**Silicon vacancies: outward shift of the neighbours and defect formation energy**

The table below lists the outward shift of the neighbours and defect formation energy of 16 silicon vacancies, calculated with PET-OMat-S in UPET.

| crystal | crystal structure | defect | mean outward shift of neighbours (Å) | defect formation energy (eV) |
|---|---|---|---|---|
| Hf2Si2PI | P4mm | Si vacancy, cell of 23 atoms | −0.002 | 2.055 |
| CoNiSi4 | R-3m | Si vacancy (next to 1 Co and 3 Ni), cell of 35 atoms | −0.062 | 1.682 |
| Si7C | Cm | Si vacancy (site 6 of 7), −0.75% biaxial strain in the (001) plane, cell of 31 atoms | 0.087 | 2.365 |
| Si3C | R3m | Si vacancy (next to 4 Si), cell of 27 atoms | −0.319 | −0.363 |
| TiSi | Cmmm | Si vacancy, cell of 31 atoms | −0.009 | 0.769 |
| Si2Ge | Pm | Si vacancy (site 1 of 8), cell of 23 atoms | −0.110 | 3.342 |
| Si4GeSn2C5 | P3m1 | Si vacancy (site 1 of 4), cell of 35 atoms | 0.097 | −0.758 |
| Sr5Si3 | I4/mcm | Si vacancy (8-fold site), cell of 31 atoms | 0.092 | 1.461 |
| W2MoSi6 | C222 | Si vacancy (next to 1 Mo, 5 Si and 4 W), cell of 35 atoms | −0.043 | 0.674 |
| SiGe5 | Imm2 | Si vacancy, cell of 29 atoms | −0.287 | 2.397 |
| Mg4SiGe | R-3m | Si vacancy, +1.6% biaxial strain in the (0001) plane, cell of 23 atoms | −0.004 | 1.824 |
| Ta2W3Si5Ge5 | Cm | Si vacancy (next to 3 Ge, 2 Si, 1 Ta and 4 W), cell of 44 atoms | −0.008 | 2.025 |
| HfCoNiSi2 | C2/m | Si vacancy (next to 1 Co, 3 Ni and 1 Si), cell of 29 atoms | −0.125 | 2.508 |
| ZrTi3Si8 | C222 | Si vacancy (site 1 of 3), cell of 23 atoms | −0.011 | 2.152 |
| Si5Sn3 | R3m | Si vacancy (site 2 of 5), cell of 31 atoms | −0.209 | 1.742 |
| HfTa2Si6 | C222 | Si vacancy (10-fold site), cell of 35 atoms | −0.014 | 1.792 |

The Si vacancy in Si4GeSn2C5 has the largest outward shift of the neighbours in the table, 0.097 Å, and the Si vacancy in Si3C the smallest, −0.319 Å. Knowing the outward shift of the neighbours of one of these crystals doesn't tell you much about its defect formation energy. The defect energies assume neutral defects, with atoms exchanged with the pure elements.